Gap between filled and empty levels, maximum shift of a host atom and defect formation energy for a set of point defects in crystals that contain cadmium

For 17 point defects in crystals that contain cadmium, the table gives gap between filled and empty levels, maximum shift of a host atom and defect formation energy. The values come from r2SCAN calculations run in VASP 6.6.1.

\begin{tabular}{lrrrrr}
\hline
crystal & crystal structure & defect & gap between filled and empty levels (eV) & max. shift of a host atom (Å) & defect formation energy (eV) \\
\hline
Mg4CdSe5 & R3m & Cd-on-Mg antisite (site 3 of 4), cell of 30 atoms & 2.2 & 0.08 & 1.44 \\
MgCdS2 & R-3m & O interstitial, cell of 29 atoms & 2.0 & 0.69 & -0.79 \\
CdSe & zinc blende & Se vacancy, cell of 31 atoms & 1.8 & 0.47 & 3.24 \\
Cd2SeS & Cm & S vacancy (site 1 of 3), cell of 35 atoms & 1.6 & 0.69 & 3.05 \\
Zn3Cd3SeS5 & Cm & Zn-on-Cd antisite (next to 4 S), cell of 24 atoms & 1.6 & 0.17 & -0.40 \\
Cd3SeS2 & Imm2 & S-on-Se antisite, cell of 30 atoms & 1.3 & 0.09 & -0.09 \\
Cd2WMoO8 & P2 & O vacancy (site 4 of 4), cell of 23 atoms & 1.2 & 0.88 & 4.88 \\
MgZn4CdO6 & P3m1 & O vacancy (site 3 of 6), cell of 35 atoms & 0.9 & 0.33 & 4.27 \\
Cd3Se2S & I-4m2 & Cd interstitial, cell of 31 atoms & 0.6 & 0.26 & 2.43 \\
Cd3TeSeS & P3m1 & Te vacancy (site 2 of 2), cell of 35 atoms & 0.6 & 0.70 & 2.27 \\
HgCdTe2 & P3m1 & Te vacancy (next to 1 Cd and 3 Hg), cell of 35 atoms & 0.4 & 0.86 & 2.27 \\
Cd8SeS7 & Cmmm & S vacancy (site 3 of 3), cell of 31 atoms & 0.2 & 0.65 & 2.64 \\
CdHg2Se3 & P3m1 & Hg-on-Se antisite (next to 4 Hg), cell of 24 atoms & 0.1 & 0.60 & 1.78 \\
ZnCdTe2 & P3m1 & Zn vacancy, cell of 35 atoms & 0.0 & 0.31 & 2.56 \\
CdHgS2 & P-4m2 & Hg vacancy, cell of 31 atoms & 0.0 & 0.18 & 3.00 \\
CdO & wurtzite & Cu interstitial, cell of 37 atoms & 0.0 & 1.09 & 1.17 \\
CdAs2 & I4\_122 & H interstitial, cell of 25 atoms & 0.0 & 0.56 & 1.19 \\
\hline
\end{tabular}

Across these crystals, knowing the gap between filled and empty levels says little about the maximum shift of a host atom. Averaged over the 3 crystals that contain magnesium, the gap between filled and empty levels is 1.7 eV. The remaining crystals average 0.7 eV.